**Volumes per atom of crystals that contain indium**

In this example, 15 crystals that contain indium are compared. Their volumes per atom were calculated with PBE+D2, using Quantum ESPRESSO. The mean atomic mass is not calculated in the same way as the other columns. It is obtained from the formula alone.

\begin{tabular}{lrrr}
\hline
crystal & structure & volume per atom (Å³) & mean atomic mass (u) \\
\hline
GaIn2Sb2As & Imm2 & 29.741 & 102.97 \\
InNiPd2 & F-43m & 15.286 & 96.59 \\
GaIn2AsP2 & Imm2 & 23.916 & 72.71 \\
InBrO & Pmmn & 21.254 & 70.24 \\
InN & zinc blende & 15.549 & 64.41 \\
YInN2 & P4/mmm & 13.827 & 57.94 \\
AlIn3N4 & P-43m & 14.240 & 53.43 \\
InCuO2 & P6\_3/mmc & 13.892 & 52.59 \\
Y2ScInN4 & I-4m2 & 13.397 & 49.20 \\
Sr2VInO6 & Fm-3m & 12.715 & 43.70 \\
InAlN2 & R3m & 13.102 & 42.45 \\
InAlN2 & P-4m2 & 12.979 & 42.45 \\
Sr2InPO6 & Fm-3m & 11.657 & 41.70 \\
ScAl2InN4 & I-4m2 & 10.396 & 33.72 \\
Al3InN4 & P-43m & 11.736 & 31.47 \\
\hline
\end{tabular}

For GaIn2Sb2As, the volume per atom is largest in the table, at 29.741 Å³. For ScAl2InN4, it is smallest, at 10.396 Å³. As a rule, crystals with a higher mean atomic mass are seen to have a larger volume per atom as well, although there are exceptions. The trend does not hold everywhere. Compared with InBrO, InNiPd2 has a higher mean atomic mass (96.59 u against 70.24 u), but its volume per atom is smaller (15.286 Å³ against 21.254 Å³).